Calculated minimum direct gaps of crystals of space group I-4 that contain oxygen

We look at the minimum direct gaps of 8 crystals of space group I-4 that contain oxygen. The numbers are calculated, not measured. The method is PBE, and the program is Quantum ESPRESSO 7.5. The column for mean atomic mass comes from the chemical formula alone.

| crystal | minimum direct gap (eV) | mean atomic mass (u) |
|---|---|---|
| BPO4 | 7.5 | 17.6 |
| AlPO4 | 5.7 | 20.3 |
| MgSO4 | 5.6 | 20.1 |
| ZnSO4 | 5.0 | 26.9 |
| GaPO4 | 4.9 | 27.4 |
| ScAsO4 | 4.5 | 30.6 |
| LiYZrHfO6 | 4.0 | 46.2 |
| LiScZrHfO6 | 3.2 | 41.8 |

Of all crystals in the table, BPO4 has the largest minimum direct gap, at 7.5 eV. The smallest minimum direct gap belongs to LiScZrHfO6, at 3.2 eV. A larger minimum direct gap usually means a lower mean atomic mass in this table. The link is a tendency, not an exact one. One exception is AlPO4 against MgSO4. AlPO4 has the larger minimum direct gap (5.7 eV against 5.6 eV). Yet its mean atomic mass is higher: 20.3 u against 20.1 u. Down one group, in the series BPO4 7.5 eV, AlPO4 5.7 eV, GaPO4 4.9 eV, the minimum direct gap decreases steadily. Split the table into two groups. The 3 crystals that contain phosphorus average 6.0 eV in minimum direct gap. The rest average 4.5 eV.